Calculated band gap and ionisation energy of films that contain germanium

The band gap and ionisation energy of 12 films that contain germanium were calculated with HSE06@PBE in GPAW and are tabulated below. All structures are those obtained by prior relaxation with PBEsol.

| crystal | crystal structure | film | band gap (eV) | ionisation energy (eV) |
|---|---|---|---|---|
| CaLi2GeO4(100) | I-42m | 10.3 Å | 5.343 | 8.4 |
| K2GeF6(10-10) | P-3m1 | 19.5 Å | 8.342 | 9.2 |
| GeTe2O6(010) | P2_1/c | 10.3 Å | 3.967 | 7.9 |
| GeS2(110) | I-42d | 5.9 Å | 3.079 | 7.4 |
| GeC(10-10) | wurtzite | 5.6 Å, H-capped | 3.953 | 5.1 |
| SiGe4(100) | C2/m | 17.2 Å, H-capped | 1.276 | 4.7 |
| SiGe(001) | C2/c | 5.6 Å, H-capped | 2.808 | 5.7 |
| SiGe5(010) | Imm2 | 12.0 Å, H-capped | 1.358 | 4.7 |
| SiGe2(11-20) | P3m1 | 7.9 Å, H-capped | 1.835 | 4.9 |
| HfGeO4(100) | Cmmm | 13.0 Å | 2.843 | 9.2 |
| MgGeN2(100) | Pna2_1 | 8.2 Å | 2.614 | 5.8 |
| Si2Ge2F(010) | – | 13 Å, H-capped, F at the surface | 0.907 | 7.0 |

- The band gap of GeTe2O6(010) (3.967 eV) is close to that of GeC(10-10) (3.953 eV), while the ionisation energy is 7.9 eV and 5.1 eV respectively.
- Crystals with a larger band gap generally have a higher ionisation energy.
- Although the band gap of GeC(10-10) is larger than that of Si2Ge2F(010) (3.953 eV against 0.907 eV), its ionisation energy is lower (5.1 eV against 7.0 eV).
- The ionisation energy averages 8.5 eV among the 3 crystals that contain oxygen and 6.1 eV among the rest.